We calculated the mean nearest-neighbour distance and formation energy of 10 crystals of three elements. The method was vdW-DF-cx, and the program was Quantum ESPRESSO 7.5. The results fill the table below.

| crystal | mean nearest-neighbour distance (Å) | formation energy (eV/atom) |
|---|---|---|
| HgPbTe2 (P3m1) | 2.90 | −0.04 |
| HgZnTe2 (P3m1) | 2.69 | −0.18 |
| HgCdTe2 (P3m1) | 2.83 | −0.18 |
| ZrHgN2 (R-3m) | 2.30 | −0.48 |
| In2SeS (R3m) | 2.59 | −0.53 |
| TiMo3N4 (Pm-3m) | 2.14 | −0.71 |
| Al2SeS (R3m) | 2.39 | −0.83 |
| ZrCdN2 (R-3m) | 2.28 | −0.87 |
| Zr3TiN4 (Pm-3m) | 2.25 | −1.95 |
| Hf3TiN4 (Pm-3m) | 2.22 | −1.98 |

The mean nearest-neighbour distance ranges from 2.14 Å for TiMo3N4 up to 2.90 Å for HgPbTe2. Crystals with a higher formation energy mostly have a larger mean nearest-neighbour distance as well. The rule is not strict, though. Not every crystal fits. TiMo3N4 has a higher formation energy than ZrCdN2, −0.71 eV/atom against −0.87 eV/atom. Yet its mean nearest-neighbour distance is smaller, 2.14 Å against 2.28 Å.